# Crystals with the half-Heusler structure and their calculated Young's modulus and minimum optical phonon frequency

The table below lists the Young's modulus and minimum optical phonon frequency of 12 crystals with the half-Heusler structure, all calculated with r2SCAN in VASP.

```
crystal  Young's modulus (GPa)  min. optical phonon at Γ (cm⁻¹)
NbCoSi                     297                           290.00
PtIrSi                     265                           189.43
HfNiSi                     247                           243.22
ScNiP                      192                           247.99
ScNiSb                     181                           199.20
ScNiBi                     151                           177.26
YPtSb                      136                           125.12
ScPdSb                     132                           167.63
InNiSn                     116                           140.08
YPdBi                      107                           126.42
MnPtSb                      99                           162.44
InNiSb                      99                           140.20
```

As a rule of thumb, a higher Young's modulus goes with a higher minimum optical phonon frequency in this table, with some exceptions. YPtSb and MnPtSb go against this. Although YPtSb has the higher Young's modulus of the two (136 GPa and 99 GPa), its minimum optical phonon frequency of 125.12 cm⁻¹ is lower than the 162.44 cm⁻¹ of MnPtSb. The mean Young's modulus is 270 GPa for the 3 crystals that contain silicon and 135 GPa for all the others.